Below are mean nearest-neighbour distance and density for 13 crystals of three elements. These are calculated values, obtained with PBEsol in VASP 6.6.1. The mean atomic mass is not a calculated result. It follows from the formula.

| crystal | structure | mean nearest-neighbour distance (Å) | density (g/cm³) | mean atomic mass (u) |
|---|---|---|---|---|
| AlHO2 | Pa-3 | 1.3800 | 3.68 | 15.0 |
| Zn3Be2O5 | Imm2 | 1.7605 | 5.11 | 29.4 |
| AgGeF6 | P-1 | 1.8506 | 4.60 | 36.8 |
| TaWC2 | P-3m1 | 2.2180 | 14.77 | 97.2 |
| Ta5NbC6 | P-3m1 | 2.2185 | 13.49 | 89.1 |
| CoPdSi | Pm | 2.3147 | 8.75 | 64.5 |
| Al3In2P5 | R3m | 2.3960 | 3.46 | 46.5 |
| Co2RuSi3 | P4/mmm | 2.4182 | 7.57 | 50.5 |
| BeAgPt2 | Heusler | 2.6255 | 15.11 | 126.8 |
| Ta3Nb3Sn2 | Pmm2 | 2.6665 | 12.09 | 132.4 |
| RbGdS2 | R-3m | 2.8991 | 4.71 | 76.7 |
| Sc2ZnCd | Heusler | 2.9456 | 5.65 | 66.9 |
| Ba3SbN | Pm-3m | 2.9672 | 5.53 | 109.6 |

The largest mean nearest-neighbour distance is found for Ba3SbN, with 2.9672 Å. The smallest is found for AlHO2, with 1.3800 Å. Crystals with a larger mean nearest-neighbour distance mostly have a higher mean atomic mass as well. An exception: Co2RuSi3 has a larger mean nearest-neighbour distance than TaWC2 (2.4182 Å against 2.2180 Å), yet its mean atomic mass of 50.5 u is lower than the 97.2 u of TaWC2.